Calculated density and volume per atom of crystals that contain silicon

For 7 crystals that contain silicon, density and volume per atom were calculated with VASP at the PBE level, and the results are collected below. Unlike the other columns, the mean atomic mass comes from the formula and not from the calculations.

| crystal | structure | density (g/cm³) | volume per atom (Å³) | mean atomic mass (u) |
|---|---|---|---|---|
| Si3Bi2Te2 | I4/mmm | 6.1 | 29.2 | 108.2 |
| Co2Si3 | P-3m1 | 5.6 | 11.9 | 40.4 |
| SiGe7 | R-3m | 4.8 | 23.4 | 67.1 |
| Ti3PdSi | P-6m2 | 4.4 | 21.0 | 55.6 |
| GaSi3 | P6_3/mmc | 4.1 | 15.7 | 38.5 |
| Si3C3N8 | P-6 | 3.3 | 8.3 | 16.6 |
| Al3Si2I | P-4m2 | 3.3 | 22.3 | 44.0 |

Among these crystals, Si3Bi2Te2 has the largest volume per atom (29.2 Å³) and Si3C3N8 the smallest (8.3 Å³). In general, the mean atomic mass is higher where the volume per atom is larger, with some exceptions. Against this trend, GaSi3 has a larger volume per atom than Co2Si3 (15.7 Å³ and 11.9 Å³), but its mean atomic mass of 38.5 u is lower than the 40.4 u of Co2Si3.